Calculated distance to the site's neighbours and density of states near the Fermi level of point defects in crystals that contain carbon

For 11 point defects in crystals that contain carbon, the distance to the site's neighbours and density of states near the Fermi level were computed with LDA. The program used was SIESTA. The table summarises the results.

```json
[
  {"crystal": "NbC", "crystal structure": "rock salt", "defect": "25% Sn", "mean distance to neighbours (Å)": 2.2583, "DOS within 0.4 eV of the Fermi level (states/eV per atom)": 0.423},
  {"crystal": "GaMo2C", "crystal structure": "P6_3/mmc", "defect": "12.5% Sn, +1.2% biaxial strain in the (0001) plane", "mean distance to neighbours (Å)": 2.9364, "DOS within 0.4 eV of the Fermi level (states/eV per atom)": 0.577},
  {"crystal": "GeSn3C2", "crystal structure": "P3m1", "defect": "25% B", "mean distance to neighbours (Å)": 2.2512, "DOS within 0.4 eV of the Fermi level (states/eV per atom)": 0.161},
  {"crystal": "SiGe2C", "crystal structure": "R3m", "defect": "14.3% S", "mean distance to neighbours (Å)": 2.2130, "DOS within 0.4 eV of the Fermi level (states/eV per atom)": 0.185},
  {"crystal": "SnC", "crystal structure": "P3m1", "defect": "8.33% N", "mean distance to neighbours (Å)": 1.5309, "DOS within 0.4 eV of the Fermi level (states/eV per atom)": 0.122},
  {"crystal": "Ta4NbC5", "crystal structure": "R-3m", "defect": "8.33% W", "mean distance to neighbours (Å)": 2.1974, "DOS within 0.4 eV of the Fermi level (states/eV per atom)": 0.334},
  {"crystal": "NbSi3C4", "crystal structure": "P3m1", "defect": "6.25% N", "mean distance to neighbours (Å)": 1.9385, "DOS within 0.4 eV of the Fermi level (states/eV per atom)": 0.275},
  {"crystal": "Hf2TlC", "crystal structure": "P6_3/mmc", "defect": "25% S", "mean distance to neighbours (Å)": 2.4374, "DOS within 0.4 eV of the Fermi level (states/eV per atom)": 0.345},
  {"crystal": "YCI", "crystal structure": "–", "defect": "12.5% N, sheet", "mean distance to neighbours (Å)": 1.3551, "DOS within 0.4 eV of the Fermi level (states/eV per atom)": 0.232},
  {"crystal": "Ca2Sc2P2C", "crystal structure": "P-6m2", "defect": "12.5% Ge", "mean distance to neighbours (Å)": 2.7905, "DOS within 0.4 eV of the Fermi level (states/eV per atom)": 0.372},
  {"crystal": "Si3C", "crystal structure": "R-3m", "defect": "16.7% P", "mean distance to neighbours (Å)": 2.0384, "DOS within 0.4 eV of the Fermi level (states/eV per atom)": 0.230}
]
```

Of the crystals in the table, GaMo2C with 12.5% Sn has the largest distance to the site's neighbours, 2.9364 Å, and YCI with 12.5% N has the smallest, 1.3551 Å. In most cases, a crystal whose density of states near the Fermi level is higher also has a distance to the site's neighbours that is larger.

The trend does not hold for NbSi3C4 with 6.25% N and GeSn3C2 with 25% B. Although the density of states near the Fermi level of NbSi3C4 with 6.25% N is higher (0.275 states/eV per atom compared with 0.161 states/eV per atom), its distance to the site's neighbours of 1.9385 Å is smaller than the 2.2512 Å of GeSn3C2 with 25% B. A similar density of states near the Fermi level does not imply a similar distance to the site's neighbours, as YCI with 12.5% N (0.232 states/eV per atom, 1.3551 Å) and Si3C with 16.7% P (0.230 states/eV per atom, 2.0384 Å) show.